The table lists 12 crystals that contain zinc together with their band gap, minimum optical phonon frequency and density, calculated with r2SCAN in the unnamed plane-wave code. Unlike the other columns, the mean atomic mass is obtained from the formula and not from calculation.

\begin{tabular}{lrrrrr}
\hline
crystal & structure & mean atomic mass (u) & band gap (eV) & min. optical phonon at Γ (cm⁻¹) & density (g/cm³) \\
\hline
ZnBe3Te2S2 & R3m & 51.5 & 2.071 & 58.63 & 4.32 \\
MgZnTe2 & P3m1 & 86.2 & 1.827 & 41.35 & 4.59 \\
ZnCd3S4 & P-43m & 66.4 & 1.739 & 54.47 & 4.63 \\
ZnSiN2 & R3m & 30.4 & 1.157 & 173.43 & 4.82 \\
ZnAl & R-3m & 46.2 & 0.000 & 136.47 & 5.02 \\
Zn5Cd2Se7 & R3m & 78.9 & 1.321 & 23.48 & 5.37 \\
ZnCdTe2 & P3m1 & 108.2 & 1.244 & 20.44 & 5.64 \\
MgZn2HgTe4 & P-4m2 & 108.3 & 1.210 & 26.64 & 5.71 \\
ZnO & R3m & 40.7 & 1.211 & 57.70 & 5.72 \\
Zn2Hg2TeS3 & P3m1 & 94.5 & 0.000 & 16.37 & 6.34 \\
HfTiZn2O6 & R3 & 45.3 & 3.478 & 102.27 & 6.93 \\
HfZnN2 & P3m1 & 68.0 & 2.642 & 89.25 & 9.37 \\
\hline
\end{tabular}

Within this table, the minimum optical phonon frequency and the band gap show no clear relation.